# Band gaps for a set of crystals of two elements

The entries in the table are the band gaps of 18 crystals of two elements, computed with mBJ in VASP 6.6.1. These calculations start from structures relaxed with PBEsol, not with the method used for the properties themselves. Unlike the other columns, the mean atomic mass needs no calculation. It is fixed by the formula alone.

```
crystal	structure	mean atomic mass (u)	band gap (eV)
NaF	rock salt	21	11.10
BeO	P4_2/mnm	13	9.30
CO2	P6_222	15	7.84
HfO2	rutile	70	5.69
ZrO2	C2/m	41	5.28
ZrO2	I4_1/amd	41	4.91
Ga2O3	Cmcm	37	3.57
Nb2O5	C2/c	38	3.31
TiO2	P2_1/c	27	3.25
ZnO	rock salt	41	2.84
CeO2	fluorite	57	2.10
ZnS	NiAs type	49	1.97
ZrS2	P2_1/c	52	1.12
HgS	wurtzite	116	0.74
BiSb	P2/m	165	0.00
HgTe	zinc blende	164	0.00
SbAs	P2_1/m	98	0.00
Ge3As4	I-43d	74	0.00
```

Averaged over the 10 crystals that contain oxygen, the band gap is 4.81 eV. For the remaining crystals the mean is 1.87 eV. The mean atomic mass and the band gap run roughly against each other: a higher mean atomic mass usually comes with a smaller band gap. HfO2 and TiO2 go against this trend. HfO2 has the higher mean atomic mass of the two (70 u against 27 u), yet its band gap, 5.69 eV, is larger than that of TiO2, 3.25 eV.